The table lists the band gap and lattice parameter a of 6 crystals of space group P-43m that contain selenium, which we calculate with HSE06 in VASP. We take the mean atomic mass directly from the formula, not from the calculations.

```
crystal,band gap (eV),a (Å),mean atomic mass (u)
Mg4Se3S,3.73,5.8716,45.77
Mg3ZnSe4,3.20,5.8844,56.77
MnBe3Se4,2.74,5.3516,49.73
Mn3BeSe4,2.19,5.7485,61.21
Hg3PbSe4,0.79,6.3532,140.61
HgPb3Se4,0.26,6.6899,142.26
```

In most cases a higher mean atomic mass comes with a larger lattice parameter a. A case that does not fit is the comparison of MnBe3Se4 (mean atomic mass 49.73 u, lattice parameter a 5.3516 Å) with Mg4Se3S (mean atomic mass 45.77 u, lattice parameter a 5.8716 Å), where the higher mean atomic mass is accompanied by a smaller lattice parameter a.